Computed minimum direct gaps for crystals of three elements

This table collects calculated minimum direct gaps for 10 crystals of three elements, obtained with PBE in GPAW. The mean atomic mass is fixed by the formula of each crystal.

\begin{tabular}{lrrr}
\hline
crystal & structure & mean atomic mass (u) & minimum direct gap (eV) \\
\hline
Y2GeO5 & C2/c & 41.30 & 4.14 \\
KBaI3 & P4/mbm & 111.43 & 3.30 \\
ZrTiO4 & P4/nbm & 33.85 & 2.95 \\
RbAgI2 & P-3m1 & 111.78 & 2.24 \\
InBO3 & Pmmn & 34.73 & 1.82 \\
ZnPbTe2 & P3m1 & 131.94 & 1.36 \\
HfZnSb2 & R3m & 121.85 & 1.09 \\
Zn4HgTe5 & Imm2 & 110.01 & 0.59 \\
GaCuTe2 & I-42d & 97.12 & 0.20 \\
TaVO5 & I4mm & 44.56 & 0.16 \\
\hline
\end{tabular}

The mean atomic mass and the minimum direct gap appear unrelated across these crystals.